**Density of states near the Fermi level and work function across films that contain germanium**

We calculated the density of states near the Fermi level and work function of 6 films that contain germanium. The method was r2SCAN, and the runs were done in GPAW. The atoms were not relaxed in these runs. That step had been done before, with LDA.

<table>
<tr><th>crystal</th><th>crystal structure</th><th>film</th><th>DOS within 0.2 eV of the Fermi level (states/eV per atom)</th><th>work function (eV)</th></tr>
<tr><td>PtIrGe2(100)</td><td>Pmn2_1</td><td>9.1 Å</td><td>0.455</td><td>4.866</td></tr>
<tr><td>HfGe2(001)</td><td>Cmcm</td><td>9.3 Å</td><td>0.339</td><td>4.301</td></tr>
<tr><td>Ti2Al3Ge(001)</td><td>–</td><td>12 Å, Ge at the surface</td><td>0.475</td><td>3.844</td></tr>
<tr><td>TiSiGe(001)</td><td>C2/c</td><td>10.7 Å</td><td>0.566</td><td>3.880</td></tr>
<tr><td>Si2GeC(11-20)</td><td>R3m</td><td>10.0 Å</td><td>0.264</td><td>4.566</td></tr>
<tr><td>Hf10Si3Ge2(101)</td><td>–</td><td>10 Å, Ge at the surface</td><td>0.526</td><td>3.451</td></tr>
</table>

The work function and the density of states near the Fermi level tend to go opposite ways. A larger work function usually comes with a lower density of states near the Fermi level. There can be exceptions. Not every pair follows this. For PtIrGe2(100), the work function is 4.866 eV, above the 4.301 eV of HfGe2(001). But the density of states near the Fermi level of PtIrGe2(100) is 0.455 states/eV per atom, which is higher than the 0.339 states/eV per atom of HfGe2(001). In the table, TiSiGe(001) has the highest density of states near the Fermi level. That value is 0.566 states/eV per atom. At the other end sits Si2GeC(11-20), with 0.264 states/eV per atom.